Defect formation energy and gap between filled and empty levels of point defects in crystals that contain selenium

Calculated values of defect formation energy and gap between filled and empty levels are given below for 11 point defects in crystals that contain selenium. All were obtained with r2SCAN using GPAW.

| crystal | crystal structure | defect | defect formation energy (eV) | gap between filled and empty levels (eV) |
|---|---|---|---|---|
| BiSbTe2Se | – | Se-on-Sb antisite (next to 1 Se and 5 Te), sheet, cell of 20 atoms | 1.09 | 0.00 |
| MgHgTeSe | R3m | Mg vacancy, cell of 27 atoms | 3.92 | 0.00 |
| Cd3SeS2 | Imm2 | S-on-Se antisite, cell of 30 atoms | -0.11 | 1.30 |
| Cd3Hg3Se5S | P3m1 | S interstitial, cell of 37 atoms | 1.24 | 0.03 |
| Pb4Te2SeS | Pmm2 | S-on-Te antisite (site 1 of 2), cell of 32 atoms | -0.29 | 0.64 |
| Ga2BiSe4 | P4/nnc | Bi vacancy, cell of 27 atoms | 2.57 | 0.04 |
| CdSe2 | Pa-3 | Se-on-Cd antisite, cell of 24 atoms | 2.26 | 0.00 |
| K2Se3 | Cmc2_1 | Se vacancy (7-fold site), cell of 29 atoms | -0.74 | 0.94 |
| InCuSe2 | P-4m2 | He interstitial, cell of 33 atoms | 0.64 | 0.04 |
| PbSe | rock salt | Pb-on-Se antisite, cell of 32 atoms | 1.46 | 0.00 |
| Cr4Se3S3 | R3 | Cr vacancy (site 3 of 4), cell of 29 atoms | 4.26 | 0.00 |

Crystals with a larger gap between filled and empty levels tend to have a lower defect formation energy. An exception is formed by the Bi vacancy in Ga2BiSe4 and the Se-on-Sb antisite in BiSbTe2Se: the gap between filled and empty levels of the Bi vacancy in Ga2BiSe4 (0.04 eV) is larger than that of the Se-on-Sb antisite in BiSbTe2Se (0.00 eV), yet its defect formation energy (2.57 eV) is higher than that of the Se-on-Sb antisite in BiSbTe2Se (1.09 eV). Of all entries, the defect formation energy is highest for the Cr vacancy in Cr4Se3S3 (4.26 eV) and lowest for the Se vacancy in K2Se3 (-0.74 eV).

Defect energies are given for neutral defects, with atoms exchanged with the pure elements.